# Calculated density of states near the Fermi level and Fermi velocity of crystals that contain zirconium

For 10 crystals that contain zirconium, the table gives density of states near the Fermi level and Fermi velocity. The values come from WC calculations that I run in Quantum ESPRESSO. The geometries are those relaxed with PBE, a separate step with another method.

| crystal | DOS within 0.2 eV of the Fermi level (states/eV per atom) | mean Fermi velocity (×10⁵ m/s) |
|---|---|---|
| ZrNbCN (R3m) | 0.34 | 6.5 |
| ZrWN2 (R-3m) | 0.47 | 6.1 |
| ZrTiN2 (R-3m) | 0.40 | 6.6 |
| ZrWN2 (P4/mmm) | 0.53 | 6.0 |
| ZrTaCN (R3m) | 0.31 | 7.3 |
| ZrMoCN (R3m) | 0.38 | 4.8 |
| Zr2SiGe (Pmmm) | 0.43 | 3.9 |
| Zr2HfGa (Heusler) | 1.29 | 2.6 |
| Zr2HfIn (Heusler) | 1.44 | 2.3 |
| ZrHfCN (R3m) | 0.24 | 8.4 |

The Fermi velocity and the density of states near the Fermi level mostly run against each other. A higher Fermi velocity usually comes with a lower density of states near the Fermi level. ZrWN2 (R-3m) and ZrMoCN go against this: ZrWN2 (R-3m) has the higher Fermi velocity (6.1 ×10⁵ m/s against 4.8 ×10⁵ m/s), yet its density of states near the Fermi level is higher, 0.47 states/eV per atom against 0.38 states/eV per atom. One more counterexample involves Zr2SiGe and ZrWN2 (P4/mmm). For Zr2SiGe the Fermi velocity is 3.9 ×10⁵ m/s, and for ZrWN2 (P4/mmm) it is 6.0 ×10⁵ m/s, so ZrWN2 (P4/mmm) has the higher Fermi velocity, but the density of states near the Fermi level of ZrWN2 (P4/mmm) (0.53 states/eV per atom) is higher than that of Zr2SiGe (0.43 states/eV per atom). Of all the crystals here, Zr2HfIn comes out with the highest density of states near the Fermi level (1.44 states/eV per atom), while ZrHfCN has the lowest (0.24 states/eV per atom).